The table lists quasiparticle mass enhancements for 18 crystals that contain molybdenum, calculated at the PBEsol+DMFT level with w2dynamics 1.1.5 on the bands of Quantum ESPRESSO 7.5. The underlying crystal structures were obtained by relaxation with r2SCAN. The DMFT results are for the paramagnetic state at 600 K. Mean atomic masses derive from the chemical formulas, not from the calculations.

```
crystal,structure,mean atomic mass (u),mass enhancement
TaMoSi,Fmmm,101.66,1.07
W3Mo,Fm-3m,161.87,1.03
PtMo,Pmma,145.52,1.09
WMo3,Fm-3m,117.92,1.08
Ta2W4Mo,R-3m,170.46,1.01
PtIrWMo,Pmmm,166.77,1.07
Mo2AsP,Pmm2,74.45,1.10
HfMoSi,Fmmm,100.84,1.08
Mo2Si,P-31m,73.33,1.11
W2Mo3N5,P-6m2,72.56,1.09
CuPtMo2,Pmm2,112.63,1.10
TiMoN,Imma,52.61,1.16
WMo3N4,P-6m2,65.96,1.09
Zr3Mo2,R-3m,93.11,1.05
MoB2,P6/mmm,39.19,1.13
NbAl3Mo4,P4/mmm,69.71,1.13
HfNb2MoC4,C2/m,63.54,1.07
TaW2Mo,Heusler,161.15,1.02
```

The quasiparticle mass enhancement ranges from 1.01 for Ta2W4Mo to 1.16 for TiMoN. A larger quasiparticle mass enhancement tends to go with a lower mean atomic mass.

One departure: CuPtMo2 exceeds HfNb2MoC4 in quasiparticle mass enhancement (1.10 against 1.07), while its mean atomic mass of 112.63 u is higher than the 63.54 u of HfNb2MoC4. Averaged over the 3 crystals that contain tantalum, the quasiparticle mass enhancement is 1.03. The remaining crystals average 1.09.